Below are the minimum optical phonon frequency, maximum zone-centre phonon frequency without LO shift and bulk modulus of 8 crystals of space group F-43m that contain tin. They were calculated with SevenNet 0.13.0, using SevenNet-l3i5.

```
crystal    min. optical phonon at Γ (cm⁻¹)  max. phonon at Γ, no LO shift (cm⁻¹)  bulk modulus (GPa)
CsRbSnCl6                             20.1                                   274                 9.4
SnSiO4                              -116.1                                  1042                98.3
Cd4SiSnO8                             50.2                                   733               131.8
Fe2NiSn                              116.0                                   198               145.7
Zn4SiSnO8                             70.2                                   718               154.2
MgAl4SnO8                            153.6                                   696               166.0
Al4CdSnO8                            130.4                                   714               166.3
Fe2RuSn                              103.0                                   208               181.3
```

Fe2RuSn had the highest bulk modulus in the table (181.3 GPa), and CsRbSnCl6 had the lowest bulk modulus (9.4 GPa). A higher bulk modulus generally went together with a higher minimum optical phonon frequency. One exception was Fe2RuSn: its bulk modulus was higher than that of MgAl4SnO8 (181.3 GPa against 166.0 GPa), yet its minimum optical phonon frequency was lower (103.0 cm⁻¹ against 153.6 cm⁻¹). The table gave phonon frequencies as computed, with imaginary frequencies written as negative values. Any negative entry therefore meant that the structure, as set up, was not stable.